## Computed values for crystals of three elements: longitudinal speed of sound, Debye temperature and mean nearest-neighbour distance

The following table gives calculated values for 12 crystals of three elements: the longitudinal speed of sound, Debye temperature and mean nearest-neighbour distance, obtained with PBEsol in VASP 6.6.1.

| crystal | structure | longitudinal speed of sound (km/s) | elastic Debye temperature (K) | mean nearest-neighbour distance (Å) |
|---|---|---|---|---|
| CsZnBr3 | P6_3/mmc | 2.26 | 125 | 2.8356 |
| CsAuCl3 | I4/mmm | 2.29 | 130 | 2.5917 |
| YPd2Pb | Heusler | 3.67 | 194 | 2.9369 |
| HgAl2Se4 | I-4 | 3.45 | 219 | 2.4436 |
| CaTlF3 | cubic perovskite | 3.98 | 270 | 2.3977 |
| Ga4As3P | Pmm2 | 5.16 | 355 | 2.4050 |
| ZrPb2O6 | P-3m1 | 5.07 | 374 | 2.2332 |
| Be4Te3S | P-43m | 5.20 | 377 | 2.2631 |
| NbPtSi | Pnma | 5.55 | 383 | 2.4760 |
| Sc3C2I | P-3m1 | 6.40 | 496 | 2.4108 |
| TiAlCo | I4mm | 6.75 | 515 | 2.4829 |
| TiInN2 | P4/mmm | 7.10 | 579 | 2.2035 |

Of the crystals in the table, TiInN2 has the highest Debye temperature (579 K) and CsZnBr3 has the lowest Debye temperature (125 K). The Debye temperature mostly follows the longitudinal speed of sound: crystals with a higher longitudinal speed of sound generally show a higher Debye temperature. An exception can be seen in YPd2Pb and HgAl2Se4. With a longitudinal speed of sound of 3.67 km/s against 3.45 km/s, YPd2Pb has the higher longitudinal speed of sound, and still its Debye temperature is lower: 194 K against 219 K for HgAl2Se4.